### Crystals of space group Immm that contain carbon, calculated mean nearest-neighbour distance and density

This table gives 14 crystals of space group Immm that contain carbon with their mean nearest-neighbour distance and density, calculated in the unnamed code with PBEsol. Mean atomic mass is taken from the formula alone.

```
crystal  mean nearest-neighbour distance (Å)  density (g/cm³)  mean atomic mass (u)
LiC                                     1.72            1.382                  9.48
NaC                                     1.92            1.661                 17.50
Ca3MgC8                                 1.64            2.111                 20.05
CaMg3C8                                 1.58            2.112                 17.42
Li3RuC4                                 1.75            3.462                 21.24
Sc3RuC4                                 1.87            5.246                 35.50
Ti3CN2                                  2.11            5.360                 30.60
ZrTi2C3                                 2.18            5.668                 37.17
Ga3RuC4                                 1.81            6.564                 44.79
Zr3CN2                                  2.29            7.167                 52.28
HfTi2C3                                 2.17            8.014                 51.71
Ta2CrC3                                 2.15           12.080                 74.99
Ta6VC7                                  2.19           13.559                 87.19
Ta6NbC7                                 2.22           13.678                 90.19
```

Zr3CN2 has the largest mean nearest-neighbour distance at 2.29 Å. CaMg3C8 has the smallest mean nearest-neighbour distance at 1.58 Å. On the whole, mean nearest-neighbour distance follows mean atomic mass: the higher the mean atomic mass, the larger the mean nearest-neighbour distance, with exceptions. One exception: the mean atomic mass of Ga3RuC4 is higher than that of Ti3CN2, 44.79 u against 30.60 u, yet its mean nearest-neighbour distance, 1.81 Å, is smaller than 2.11 Å.